**Calculated mean nearest-neighbour distance and density of crystals that contain nitrogen**

For 21 crystals that contain nitrogen, mean nearest-neighbour distance and density were computed at the HSE06 level using the unnamed plane-wave code and are summarized in the table. The mean atomic masses listed are formula-based values, not calculation results. Whether each of these crystals can be made is not addressed by calculations of this kind, and some exist only in computation.

```
crystal,structure,mean nearest-neighbour distance (Å),mean atomic mass (u),density (g/cm³)
Hf3Ta5N8,Amm2,2.21,97,14.8
Zn2GaNO2,Cmc2_1,1.92,41,5.8
Zr5HfAl2N2,Amm2,2.38,72,6.9
La2TaN3O,Immm,2.14,74,8.3
BN,wurtzite,1.55,12,3.5
CuCSN,R3m,1.48,30,2.8
Ge2N2O,Cmc2_1,1.78,38,4.5
PNO,I2_12_12_1,1.57,20,2.7
SbNO,I2_12_12_1,1.92,51,4.1
Zr4CN3,Cmmm,2.29,52,7.2
TaNbN,P4/nmm,2.22,96,12.3
Ta5Nb3N8,Amm2,2.19,81,12.8
WMo3N4,P-6m2,2.14,66,11.0
HfTa3CN3,Pm-3m,2.22,97,14.8
CdHgC2N4,R-3m,1.52,49,5.9
Zr3TiNb2N6,C2/m,2.18,49,7.4
HfMoN2,P312,2.21,76,11.7
ZrHfTi2N4,Pmm2,2.17,53,8.3
Ge5SnN8,Pm,1.84,42,5.4
ZrHfTiAlN,Pmma,2.31,72,7.5
ZrMoN2,P312,2.21,54,8.2
```

The data show a general trend of mean nearest-neighbour distance rising with mean atomic mass. For Hf3Ta5N8 and Zr5HfAl2N2 the trend does not hold: Hf3Ta5N8 has the higher mean atomic mass (97 u, 72 u for Zr5HfAl2N2), and its mean nearest-neighbour distance of 2.21 Å is smaller than the 2.38 Å of Zr5HfAl2N2.

The tendency is also broken by La2TaN3O relative to Zr4CN3: mean atomic mass of 74 u against 52 u, but mean nearest-neighbour distance of 2.14 Å against 2.29 Å, so the mean nearest-neighbour distance of La2TaN3O is smaller despite its higher mean atomic mass. The mean nearest-neighbour distance ranges from 1.48 Å for CuCSN to 2.38 Å for Zr5HfAl2N2.